For 13 point defects in crystals that contain scandium, the density of states near the Fermi level, distance to the site's neighbours and change in volume per atom come from calculations with PBEsol in the unnamed plane-wave code. The table collects them.

| crystal | crystal structure | defect | DOS within 0.4 eV of the Fermi level (states/eV per atom) | mean distance to neighbours (Å) | change in volume (%) |
|---|---|---|---|---|---|
| ScCu2N2Cl | P-6m2 | Sr-doped, cell of 24 atoms | 0.78 | 2.437 | 3.80 |
| Sc5N4 | R-3m | 6.25% P | 0.30 | 2.408 | 3.08 |
| ScAgSn | P-62m | 11.1% Pb | 0.46 | 3.195 | 2.44 |
| ScS | rock salt | Se-doped, cell of 32 atoms | 0.53 | 2.687 | 1.00 |
| ScRu | CsCl type | 6.25% Zr | 0.81 | 2.732 | 0.35 |
| ThSc3As4 | Pm-3m | La-doped, cell of 32 atoms | 0.26 | 2.820 | 0.20 |
| Sc3InN | Pm-3m | Pb-doped, cell of 35 atoms | 0.48 | 3.140 | 0.13 |
| Mg2Sc6O | Fm-3m | Li-doped, cell of 36 atoms | 1.18 | 3.173 | -0.33 |
| ScZr3Co8 | R3m | Ti-doped, cell of 48 atoms | 1.26 | 2.807 | -0.46 |
| Sc9ZrIn2 | P4/mmm | 11.1% Hf | 1.27 | 3.128 | -0.97 |
| YSc4N5 | I4/mmm | Hf-doped, cell of 50 atoms | 0.07 | 2.209 | -1.29 |
| Sc2C | CdI2 type | Ti-doped, cell of 27 atoms | 0.85 | 2.074 | -1.72 |
| ScAl3 | Cu3Au type | 25% Ti | 0.33 | 2.831 | -2.45 |

Here the density of states near the Fermi level and the distance to the site's neighbours seem unrelated. Neither tracks the other in a clear way. Of all crystals in the table, ScAgSn with 11.1% Pb has the largest distance to the site's neighbours and Ti-doped Sc2C the smallest.